**Computed band gaps of crystals of three elements**

We calculated band gaps for 10 crystals of three elements. The method was r2SCAN+rVV10. The program was the unnamed code. The results are listed below. The mean atomic mass is derived from the formula, not from the calculations.

| crystal | structure | band gap (eV) | mean atomic mass (u) |
|---|---|---|---|
| LiBH4 | P6_3mc | 7.2 | 4 |
| LiBH4 | Ama2 | 5.8 | 4 |
| LiNbO3 | R-3 | 4.4 | 30 |
| SrTiO3 | I4/mcm | 2.3 | 37 |
| ScAlH6 | R-3 | 1.6 | 10 |
| K2NiO2 | I4/mmm | 1.5 | 34 |
| Zr2Se3S | Pm | 0.7 | 75 |
| CsSnI3 | P4/mbm | 0.5 | 126 |
| GeSb4Te7 | P-3m1 | 0.4 | 121 |
| Ge2Sb2Te5 | Cm | 0.2 | 114 |

Where the mean atomic mass is higher, the band gap is usually smaller. CsSnI3 and Ge2Sb2Te5 are one exception to this. The mean atomic mass of CsSnI3 is higher (126 u against 114 u). Its band gap is larger (0.5 eV against 0.2 eV). The band gap ranges from 0.2 eV for Ge2Sb2Te5 to 7.2 eV for LiBH4 (P6_3mc).